# Table of Fermi velocity, density of states near the Fermi level and mean nearest-neighbour distance for crystals that contain indium

Calculations with PBEsol in GPAW gave the Fermi velocity, density of states near the Fermi level and mean nearest-neighbour distance of the 9 crystals that contain indium shown below.

| crystal | mean Fermi velocity (×10⁵ m/s) | DOS within 0.2 eV of the Fermi level (states/eV per atom) | mean nearest-neighbour distance (Å) |
|---|---|---|---|
| InCuSn2 (P-3m1) | 9.3 | 0.36 | 2.74 |
| LiGaInPt (F-43m) | 10.9 | 0.23 | 2.74 |
| In2NiAg (Heusler) | 10.0 | 0.27 | 2.81 |
| InAg (Cmmm) | 12.0 | 0.29 | 2.84 |
| Li2MgIn (Heusler) | 10.1 | 0.30 | 2.87 |
| InAg2Ge (Heusler) | 9.4 | 0.48 | 2.91 |
| InAg (CsCl type) | 11.6 | 0.39 | 2.96 |
| InAgSn (Imm2) | 11.1 | 0.39 | 3.02 |
| AlIn (R-3m) | 13.5 | 0.44 | 3.05 |

Where the mean nearest-neighbour distance is larger, the density of states near the Fermi level is mostly higher too. InAg (Cmmm) and InCuSn2 depart from this. InAg (Cmmm) has the larger mean nearest-neighbour distance (2.84 Å against 2.74 Å), yet its density of states near the Fermi level is lower (0.29 states/eV per atom against 0.36 states/eV per atom).